The values in this table come from PBE calculations in GPAW 26.7.0 and cover the gap between filled and empty levels and defect formation energy of 9 point defects in crystals that contain zinc.

```json
[
  {"crystal": "Zn2GeSnO6", "crystal structure": "R3", "defect": "Ge vacancy, cell of 39 atoms", "gap between filled and empty levels (eV)": 0.000, "defect formation energy (eV)": 10.003},
  {"crystal": "Mg2ZnCdO4", "crystal structure": "P4/mmm", "defect": "O vacancy (next to 4 Mg and 2 Zn), cell of 31 atoms", "gap between filled and empty levels (eV)": 1.392, "defect formation energy (eV)": 5.041},
  {"crystal": "ZnS", "crystal structure": "P6_3mc", "defect": "S vacancy (site 1 of 2), +2.4% biaxial strain in the (0001) plane, cell of 31 atoms", "gap between filled and empty levels (eV)": 1.558, "defect formation energy (eV)": 3.643},
  {"crystal": "ZnTe", "crystal structure": "I-4m2", "defect": "Te-on-Zn antisite, −1.2% biaxial strain in the (001) plane, cell of 32 atoms", "gap between filled and empty levels (eV)": 0.796, "defect formation energy (eV)": 3.566},
  {"crystal": "ZnHg2S3", "crystal structure": "P3m1", "defect": "Hg interstitial, cell of 25 atoms", "gap between filled and empty levels (eV)": 0.172, "defect formation energy (eV)": 2.321},
  {"crystal": "ZnCdO2", "crystal structure": "Cm", "defect": "Cd-on-Zn antisite (site 2 of 3), cell of 36 atoms", "gap between filled and empty levels (eV)": 0.023, "defect formation energy (eV)": 0.818},
  {"crystal": "K4ZnAs2", "crystal structure": "R-3m", "defect": "As-on-Zn antisite, cell of 28 atoms", "gap between filled and empty levels (eV)": 0.331, "defect formation energy (eV)": 0.695},
  {"crystal": "ZnGa2Te4", "crystal structure": "I-4", "defect": "Ga-on-Zn antisite, cell of 35 atoms", "gap between filled and empty levels (eV)": 0.000, "defect formation energy (eV)": 0.665},
  {"crystal": "Zn5Se2S3", "crystal structure": "Cm", "defect": "S-on-Se antisite (site 2 of 2), cell of 30 atoms", "gap between filled and empty levels (eV)": 1.414, "defect formation energy (eV)": -0.264}
]
```

- We find no clear link between the defect formation energy and the gap between filled and empty levels in this set.
- The highest defect formation energy belongs to the Ge vacancy in Zn2GeSnO6 (10.003 eV), the lowest to the S-on-Se antisite in Zn5Se2S3 (-0.264 eV).
- Averaged over the 3 crystals that contain oxygen, the defect formation energy is 5.287 eV, compared with 1.771 eV for the rest.